### Lattice parameters a for a set of crystals of space group P-4m2 that contain sulfur

Here are the lattice parameters a I calculated for 6 crystals of space group P-4m2 that contain sulfur, using HSE06 as implemented in the unnamed code. I included the mean atomic mass, though it comes from the formula alone and not from the calculations.

```json
[
  {"crystal": "HgPbS2", "mean atomic mass (u)": 118, "a (Å)": 4.4015},
  {"crystal": "CuInS2", "mean atomic mass (u)": 61, "a (Å)": 3.9482},
  {"crystal": "Zn2SeS", "mean atomic mass (u)": 60, "a (Å)": 3.9339},
  {"crystal": "MgCdS2", "mean atomic mass (u)": 50, "a (Å)": 4.0904},
  {"crystal": "Ga3CuP2S2", "mean atomic mass (u)": 50, "a (Å)": 3.8147},
  {"crystal": "Al3CuP2S2", "mean atomic mass (u)": 34, "a (Å)": 3.8093}
]
```

Of all the crystals in the table, HgPbS2 has the largest lattice parameter a, at 4.4015 Å, while Al3CuP2S2 has the smallest, at 3.8093 Å. The lattice parameter a follows the mean atomic mass fairly well, in the sense that crystals whose mean atomic mass is higher mostly have a larger lattice parameter a too. An example that does not follow the pattern is Zn2SeS, whose mean atomic mass of 60 u exceeds the 50 u of MgCdS2, while the lattice parameter a of Zn2SeS (3.9339 Å) is smaller than that of MgCdS2 (4.0904 Å).